SIESTA calculations at the LDA level provide the band gaps listed here for 16 crystals of space group Cc. The crystal structures had been relaxed with PBEsol before these calculations. The column for mean atomic mass is derived from the formula alone.

```
crystal    band gap (eV)  mean atomic mass (u)
Nb4AsP3            0.000                 67.43
Cu2SnS3            0.000                 57.00
BiSbSe3            0.222                113.53
YSbSe3             0.257                 89.52
ScSbSe3            0.395                 80.73
AlGa2As3           0.761                 65.20
Al2GaSb3           0.906                 81.49
Ga2Se3             0.927                 75.27
HfGe2N4            1.392                 54.25
GeSeS              1.726                 61.22
TiSiN2O            2.399                 23.99
Ge2SiN4            2.643                 32.77
Mg2SiGeO6          3.468                 24.53
HfSiN2O            3.667                 50.12
SiGeN2O            3.889                 28.95
SiO2               5.755                 20.03
```

- Where the band gap is larger, the mean atomic mass tends to be lower.
- Not every pair follows this. For Al2GaSb3, the band gap is larger than for Cu2SnS3 (0.906 eV against 0.000 eV), but the mean atomic mass is higher (81.49 u against 57.00 u).
- The 5 crystals that contain oxygen have a mean band gap of 3.836 eV, the others one of 0.839 eV.